### Point defects in crystals that contain silicon: maximum shift of a host atom and outward shift of the neighbours

This table gives calculated maximum shift of a host atom and outward shift of the neighbours for 10 point defects in crystals that contain silicon. The calculations used GFN1-xTB and were run in tblite.

```
crystal    crystal structure                                                                               defect  max. shift of a host atom (Å)  mean outward shift of neighbours (Å)
SiSn                     R3m                                           Sn vacancy (site 5 of 5), cell of 29 atoms                          2.416                                 −0.77
Si4GeSn                 Imm2                                 Si vacancy (next to 2 Si and 2 Sn), cell of 29 atoms                          1.751                                 −0.48
Si4Ge3Sn3                R3m                                 Ge vacancy (next to 1 Ge and 3 Sn), cell of 29 atoms                          0.688                                 −0.57
SiGe6Sn3                 R3m                                           Sn vacancy (site 2 of 3), cell of 29 atoms                          0.395                                 −0.32
SiC                    I-4m2                 C vacancy, −1.2% biaxial strain in the (001) plane, cell of 31 atoms                          0.290                                 −0.15
SiGe7                    R3m  Ge vacancy (site 2 of 3), +1.6% biaxial strain in the (111) plane, cell of 31 atoms                          0.226                                 −0.06
SiGe3                   C2/m                                          Si vacancy (next to 4 Ge), cell of 31 atoms                          0.150                                 −0.07
Si2Ge                     Cm                                    Si-on-Ge antisite (site 3 of 4), cell of 36 atoms                          0.065                                 −0.05
Si3Ge4Sn                P3m1                                    Si-on-Ge antisite (site 5 of 8), cell of 48 atoms                          0.061                                 −0.05
SiGe                      Pm                                    Si-on-Ge antisite (site 1 of 4), cell of 32 atoms                          0.045                                 −0.04
```

The Sn vacancy in SiSn has the largest maximum shift of a host atom in the table, at 2.416 Å. The Si-on-Ge antisite in SiGe has the smallest maximum shift of a host atom, at 0.045 Å. As a rule, a larger outward shift of the neighbours comes with a smaller maximum shift of a host atom here, with some exceptions. The tendency does not hold for the Si vacancy in Si4GeSn and the Ge vacancy in Si4Ge3Sn3. With −0.48 Å, the Si vacancy in Si4GeSn has a larger outward shift of the neighbours than the Ge vacancy in Si4Ge3Sn3 (−0.57 Å), while its maximum shift of a host atom, 1.751 Å, is larger than that of the Ge vacancy in Si4Ge3Sn3 (0.688 Å). Crystals that contain tin (5 of them) average 1.062 Å in maximum shift of a host atom, against 0.155 Å for the remainder.